Calculations with SevenNet-l3i5 in SevenNet were carried out for 16 films that contain nickel. The table gives the resulting mean nearest-neighbour distance and surface energy.

```
crystal,crystal structure,film,mean nearest-neighbour distance (Å),surface energy (J/m²)
In2Ni(101),I4/mcm,6.3 Å,2.61,0.6
NiRuSi4(101),P4/mmm,12.8 Å,2.33,1.1
CoNiCu4(11-20),R-3m,3.8 Å,2.35,1.1
NiCu2(110),fluorite,7.5 Å,2.37,1.2
CoNiPd2(110),Pmm2,6.4 Å,2.49,1.3
Al3CoNiCu(010),Amm2,8.2 Å,2.45,1.3
NiPdGe2(010),Pmc2_1,12.0 Å,2.41,1.4
Ni2SiGe(010),P2_1/m,6.7 Å,2.29,1.4
Ni2Cu3(110),I4/mmm,3.5 Å,2.40,1.6
NiSi(001),Pnma,14.1 Å,2.29,1.7
NiRu(101),P4/mmm,8.5 Å,2.54,1.9
Ni2Pt(10-11),P-3m1,4.3 Å,2.34,1.9
Co2NiCu(100),I4/mmm,5.1 Å,2.41,2.1
Co5Ni(001),P2/m,6.0 Å,2.44,2.5
CoNi(110),P4/mmm,10.3 Å,2.44,2.5
Fe2CoNi(100),I4/mmm,7.3 Å,2.40,2.7
```

The surface energy and the mean nearest-neighbour distance do not appear to be related in any systematic way here.